**Calculated density, band gap and volume per atom of crystals with the half-Heusler structure that contain sulfur**

Listed below are the density, band gap and volume per atom of 7 crystals with the half-Heusler structure that contain sulfur, each of them calculated at the PBEsol level with VASP.

```
crystal	density (g/cm³)	band gap (eV)	volume per atom (Å³)
KLiS	1.695	2.758	25.509
NaLiS	1.769	3.057	19.398
CsKS	2.920	2.023	38.677
LiCuS	4.132	0.966	13.738
CeSO	5.741	1.182	18.143
MnCoS	6.337	0.000	12.746
PaSO	8.752	0.000	17.650
```

On the whole, crystals with a higher density tend to have a smaller band gap, although the tendency is not without exceptions. The comparison between NaLiS and KLiS does not fit this picture. The density of NaLiS is 1.769 g/cm³, higher than the 1.695 g/cm³ of KLiS, but the band gap of NaLiS is larger, at 3.057 eV compared with 2.758 eV. Taken as a group, the 3 crystals that contain lithium show a mean density of 2.532 g/cm³, compared with 5.938 g/cm³ for the others. Within this set, PaSO has the highest density, at 8.752 g/cm³, whereas KLiS has the lowest density, at 1.695 g/cm³.